The table below lists the elastic constant C44, density of states near the Fermi level and shear modulus of 10 crystals that contain oxygen, calculated with PBEsol in the unnamed code.

```
crystal           structure  C44 (GPa)  DOS within 0.2 eV of the Fermi level (states/eV per atom)  shear modulus (GPa)
Ba2AlRuO6             Fm-3m     124.06                                                       0.25               100.04
Ba2HfNbO6            P4/mmm      82.71                                                       0.23                99.26
LiTiO2                 R-3m      60.24                                                       0.39                89.36
Sc3GaO                Pm-3m      70.34                                                       0.58                75.02
Sr2AlO4              I4/mmm      54.72                                                       1.05                60.84
La2TiRuO6            P4/mmm      10.09                                                       0.29                46.77
PtSnO2                 R-3m      17.58                                                       0.38                23.88
PaBaO3     cubic perovskite       5.65                                                       0.65                21.08
CuO             zinc blende      34.60                                                       1.14                18.75
Ba3GaO                Pm-3m      16.93                                                       0.94                17.72
```

Compare the shear modulus and density of states near the Fermi level columns: a higher shear modulus tends to go with a lower density of states near the Fermi level. Not every pair follows this. For LiTiO2 and La2TiRuO6 the shear modulus is 89.36 GPa and 46.77 GPa, and the density of states near the Fermi level is 0.39 states/eV per atom and 0.29 states/eV per atom, so LiTiO2 has the higher shear modulus but the higher density of states near the Fermi level. Take one more pair, Sc3GaO and PtSnO2. The shear modulus is 75.02 GPa for Sc3GaO and 23.88 GPa for PtSnO2, so Sc3GaO has the higher shear modulus. Still, the density of states near the Fermi level of Sc3GaO (0.58 states/eV per atom) is higher than that of PtSnO2 (0.38 states/eV per atom). Start with the extremes: the density of states near the Fermi level is highest for CuO, at 1.14 states/eV per atom, and lowest for Ba2HfNbO6, at 0.23 states/eV per atom. Whether all of these crystals can be made is beyond what such calculations show, and some are only known on paper.